For 8 crystals of space group P-1, the table gives the bulk modulus and Young's modulus. These are calculated values, obtained with SevenNet-l3i5 in SevenNet 0.13.0.

```
crystal       bulk modulus (GPa)  Young's modulus (GPa)
LiAuS2                        16                  17.61
CsRbLu2Se4                    35                  51.38
NaLiSc4Au2O8                 106                  87.65
AlInAg2O4                    127                 107.56
Gd4Lu3ScO12                  150                 180.01
ZrHf3O8                      170                 113.26
HfGeSn2O8                    190                 240.22
HfTi2VO8                     216                 240.77
```

The Young's modulus is highest for HfTi2VO8, with 240.77 GPa, and lowest for LiAuS2, with 17.61 GPa. If you sort the crystals by bulk modulus, the Young's modulus mostly increases along with it, though a few crystals break the pattern.

Compare ZrHf3O8 and Gd4Lu3ScO12. The bulk modulus is higher for ZrHf3O8 (170 GPa against 150 GPa), but the Young's modulus of ZrHf3O8 is lower (113.26 GPa against 180.01 GPa), contrary to the trend. Taking only the 3 crystals that contain hafnium, the mean Young's modulus is 198.08 GPa. The remaining crystals average 88.84 GPa.